## Calculated distance to the site's neighbours and change in volume per atom of point defects in crystals that contain chlorine

The following table gives calculated distance to the site's neighbours and change in volume per atom for 14 point defects in crystals that contain chlorine. The calculations used PBE+D3(BJ) as implemented in VASP.

```
crystal         crystal structure                                              defect  mean distance to neighbours (Å)  change in volume (%)
NiCl2                        R-3m  12.5% Se, −4.5% biaxial strain in the (0001) plane                           2.3620                  0.05
CuCl2                        C2/m                                              25% Au                           2.3632                  4.97
TiAsCl                       P3m1     11.1% S, −1% biaxial strain in the (0001) plane                           2.4074                 -0.69
Rb3KSe2Br6Cl6                 R3m                          Pt-doped, cell of 36 atoms                           2.4189                 -0.93
ZrTiCl6                     P-31m                                            16.7% Se                           2.4896                  2.79
ScCl3                         R-3                                              25% Zr                           2.5227                 -0.66
ZrHfBr3Cl3                   P31m                                            16.7% Se                           2.5504                  1.12
MgCl2                   CdI2 type                          Ag-doped, cell of 27 atoms                           2.6005                 -0.02
ZnCd2Cl6                    P-3m1                                            12.5% Ga                           2.6109                 -0.34
Cd2PCl                       P3m1                                            8.33% Bi                           2.6582                  2.64
WMoP2Cl2                     P3m1                          Te-doped, cell of 24 atoms                           2.7117                  0.87
CdCl2                        R-3m                          In-doped, cell of 36 atoms                           2.7692                  1.02
Al2Cu2Bi2S3Cl8             P6_3/m                          Pb-doped, cell of 34 atoms                           2.9078                  0.43
RbCl                         Cmmm     25% Ba, −1.2% biaxial strain in the (110) plane                           3.3597                 -0.78
```

The change in volume per atom does not follow the distance to the site's neighbours in any evident manner here. Of all entries, the largest distance to the site's neighbours belongs to RbCl with 25% Ba (3.3597 Å) and the smallest distance to the site's neighbours to NiCl2 with 12.5% Se (2.3620 Å).